This table lists bulk modulus and transverse speed of sound for 15 crystals that contain ruthenium, all calculated with PBEsol in the unnamed code.

```
crystal                structure  bulk modulus (GPa)  transverse speed of sound (km/s)
Ti3Al3Co2IrRu3              Imm2              226.36                             3.848
Al2Ru                       Fddd              179.54                             4.188
NiRu2                      P-62m              307.25                             3.446
Al3NiRhRu                   P4mm              198.98                             3.888
Ti2AlRu                  Heusler              170.84                             2.296
Al3NiIrRu                   P3m1              212.14                             3.085
TiRuGe                     P-62m              203.09                             3.161
Sr2TiRuO6                  Fm-3m              190.01                             4.139
FeCoRuGe                   F-43m              228.37                             2.879
BaRuO3          cubic perovskite              172.90                             3.459
Ru3OsSb8                    C2/m              133.74                             3.006
TiNbAl2Ru4                  R-3m              237.84                             3.519
Sc2AlRu                   P4/mmm              118.22                             3.426
Ta5RuW4                   P4/mmm              267.60                             2.348
TaRuWMo                    F-43m              287.84                             2.838
```

The range of transverse speed of sound runs from 2.296 km/s for Ti2AlRu up to 4.188 km/s for Al2Ru. As far as this table goes, bulk modulus and transverse speed of sound look unrelated. Ti3Al3Co2IrRu3 and FeCoRuGe have nearly the same bulk modulus, 226.36 GPa and 228.37 GPa, but their transverse speed of sound differs clearly: 3.848 km/s against 2.879 km/s.